For 10 crystals that contain yttrium, the band gaps were calculated with LDA in GPAW. The results are given in the following table. Prior to these calculations, all structures were relaxed with r2SCAN. The mean atomic mass is not a calculated result. It follows directly from the chemical formula.

```
crystal,structure,mean atomic mass (u),band gap (eV)
LaYAl2O6,Imm2,38,4.0
LuYSi2O7,C2/m,39,4.6
NaLiY2S4,Cm,42,1.6
Y3AlInN5,Imm2,48,0.8
YScInN3,C2/m,48,1.0
YTaO4,C2/c,56,4.0
YScAl2As4,I4/mmm,61,0.0
Y2SbTe2S,P-3m1,98,0.0
YPt2Ge2,P4/nmm,125,0.0
YOs2,P6_3/mmc,156,0.0
```

In general, crystals with a larger band gap have a lower mean atomic mass, although the relation is not strict. One exception is YTaO4, compared with NaLiY2S4. Although the band gap of YTaO4 is larger (4.0 eV against 1.6 eV), its mean atomic mass (56 u) is higher than that of NaLiY2S4 (42 u). A mean band gap of 4.2 eV is obtained for the 3 crystals that contain oxygen, against 0.5 eV for all others.